Change in volume per atom, maximum atomic spin moment, substitution energy and distance to the site's neighbours of point defects in crystals that contain lithium: calculated values

For 9 point defects in crystals that contain lithium I computed the change in volume per atom, maximum atomic spin moment, substitution energy and distance to the site's neighbours with r2SCAN in VASP. The table gives the results.

```
crystal,crystal structure,defect,change in volume (%),max. spin moment of an atom (μB),substitution energy (eV),mean distance to neighbours (Å)
LiIO3,P6_3,"Sn-doped, cell of 30 atoms",-9.5,0.184,-0.191,2.0310
LiGaTe2,I-42d,"Ge-doped, cell of 40 atoms",0.8,0.128,1.602,2.7459
LiGaO2,R-3m,"N-doped, cell of 28 atoms",0.9,0.529,5.291,2.1218
Li3AlGa2O6,C2/m,"Ni-doped, cell of 48 atoms",1.6,0.938,4.626,2.1938
Li3N,P6/mmm,"C-doped, cell of 32 atoms",2.5,0.320,4.028,2.1156
LiO,P6_3/mmc,"Mg-doped, cell of 32 atoms",2.7,0.141,0.067,1.9997
LiNbO3,R3c,"Ca-doped, cell of 40 atoms",3.3,0.680,7.766,2.2686
LiC,Immm,"P-doped, cell of 32 atoms",3.5,0.225,1.674,1.6230
LiF,rock salt,"S-doped, cell of 54 atoms",5.3,0.506,8.220,2.2445
```

The maximum atomic spin moment ranges from 0.128 μB for Ge-doped LiGaTe2 to 0.938 μB for Ni-doped Li3AlGa2O6. In general, where the maximum atomic spin moment is larger, the substitution energy tends to be higher too. Compared with S-doped LiF, Ni-doped Li3AlGa2O6 has a larger maximum atomic spin moment (0.938 μB against 0.506 μB) and still a substitution energy that is lower (4.626 eV against 8.220 eV).

Each defect is neutral, and its energy assumes that atoms are exchanged with the pure elements.